Here are 17 crystals that contain aluminium, each with its Debye temperature and refractive index. The numbers come from calculations with PBE, run in VASP.

```
crystal	elastic Debye temperature (K)	long-wavelength refractive index
Al2SeS (Pmn2_1)	290.2	2.50
YScAlInN4 (Cm)	420.5	2.54
Al3As2P (P3m1)	424.2	3.01
YAlN2 (P3m1)	437.3	2.47
Al3InP4 (P-43m)	443.2	2.96
ScAlIn2N4 (Cm)	464.3	2.58
AlBSbP (R3m)	464.7	3.26
LuAlGa2O6 (R3)	511.7	2.05
Ba2TaAlO6 (P4/mmm)	527.1	2.21
LaLuAl2O6 (R3)	570.1	2.06
Al2PN (P-4m2)	637.3	2.74
ScAl2InO6 (P-3m1)	669.3	2.00
ScAl2GaO6 (R3)	724.7	2.00
ScAlO3 (R-3)	762.2	2.04
ScAl5N6 (R3)	806.7	2.24
ScAl5N6 (P31m)	812.7	2.24
AlBO3 (R-3c)	1020.1	1.79
```

The Debye temperature and the refractive index mostly pull in opposite directions. A higher Debye temperature usually comes with a lower refractive index. The tendency does not hold for AlBSbP and Al2SeS. Of the two, AlBSbP has the higher Debye temperature, at 464.7 K compared with 290.2 K. But its refractive index of 3.26 is higher than the 2.50 of Al2SeS. One more pair runs against the pattern, Al2PN and YAlN2. Of the two, Al2PN has the higher Debye temperature, 637.3 K against 437.3 K. Its refractive index is still higher, at 2.74 compared with 2.47 for YAlN2.